### Calculated values of maximum shift of a host atom and outward shift of the neighbours across point defects in crystals that contain aluminium

The data set covers 9 point defects in crystals that contain aluminium. For each of them the maximum shift of a host atom and outward shift of the neighbours were calculated in tblite with GFN1-xTB, and the results are listed in the table.

| crystal | crystal structure | defect | max. shift of a host atom (Å) | mean outward shift of neighbours (Å) |
|---|---|---|---|---|
| Al2AsP | R3m | As-on-P antisite, +1.2% biaxial strain in the (0001) plane, cell of 52 atoms | 0.06 | 0.06 |
| GaAlP2 | R3m | P-on-Al antisite, cell of 28 atoms | 0.19 | 0.03 |
| AlInP2 | R3m | P-on-Al antisite, cell of 28 atoms | 0.23 | -0.03 |
| Al4SbAs2P | Pm | P-on-Sb antisite, cell of 32 atoms | 0.23 | -0.20 |
| AlAs | zinc blende | As-on-Al antisite, cell of 54 atoms | 0.24 | 0.24 |
| AlGa5As6 | R3 | As-on-Ga antisite (site 1 of 3), cell of 24 atoms | 0.24 | 0.14 |
| Al2GaAs3 | P3m1 | As-on-Al antisite (site 2 of 2), cell of 24 atoms | 0.32 | 0.16 |
| Al5SbAs3P | R3m | Sb-on-P antisite, cell of 40 atoms | 0.33 | 0.19 |
| AlGa2As3 | I-4m2 | As-on-Ga antisite, cell of 30 atoms | 0.37 | 0.15 |

Of all entries, the As-on-Al antisite in AlAs has the largest outward shift of the neighbours, at 0.24 Å, while the P-on-Sb antisite in Al4SbAs2P has the smallest outward shift of the neighbours, at -0.20 Å. In general, the maximum shift of a host atom follows the outward shift of the neighbours: where the outward shift of the neighbours is larger, the maximum shift of a host atom is usually larger too.

One departure from this trend is the As-on-Al antisite in AlAs: its outward shift of the neighbours of 0.24 Å is larger than that of the As-on-Ga antisite in AlGa2As3 (0.15 Å), yet its maximum shift of a host atom, 0.24 Å, is smaller than the 0.37 Å of the As-on-Ga antisite in AlGa2As3. Taken together, the 5 crystals in the table that contain phosphorus reach a mean outward shift of the neighbours of 0.01 Å, while the others average 0.17 Å.